# Distance to the site's neighbours, change in volume per atom and substitution energy calculated for point defects in crystals that contain nitrogen

The following table gathers 7 point defects in crystals that contain nitrogen. For each of them, the distance to the site's neighbours, change in volume per atom and substitution energy were obtained by calculation with WC in SIESTA 5.4.2.

| crystal | crystal structure | defect | mean distance to neighbours (Å) | change in volume (%) | substitution energy (eV) |
|---|---|---|---|---|---|
| Na5C3N6 | Im-3m | P-doped, cell of 28 atoms | 1.5236 | 4.1 | 0.78 |
| H4NF | P6_3mc | Si-doped, cell of 36 atoms | 1.5765 | 9.5 | 6.99 |
| NaCNO | R3m | P-doped, cell of 32 atoms | 1.6060 | 6.0 | 2.38 |
| InN | zinc blende | C-doped, cell of 32 atoms | 2.1755 | 0.4 | 3.45 |
| GaN | zinc blende | Sb-doped, cell of 32 atoms | 2.2444 | 3.9 | 4.69 |
| Sr2NCl | R-3m | C-doped, +1% biaxial strain in the (0001) plane, cell of 28 atoms | 2.6842 | 0.3 | 4.31 |
| La2PN | R-3m | Ca-doped, cell of 28 atoms | 2.8727 | −0.6 | 1.21 |

The change in volume per atom spans a range from −0.6 % for Ca-doped La2PN up to 9.5 % for Si-doped H4NF. A larger change in volume per atom mostly goes together with a smaller distance to the site's neighbours in this table, although some crystals depart from this. Exceptions exist, and Si-doped H4NF and P-doped Na5C3N6 provide one. Although Si-doped H4NF has the larger change in volume per atom of the two, 9.5 % against 4.1 %, its distance to the site's neighbours of 1.5765 Å is larger than that of P-doped Na5C3N6, 1.5236 Å. Here the defects carry no charge, and atoms added or removed are exchanged with the pure elements.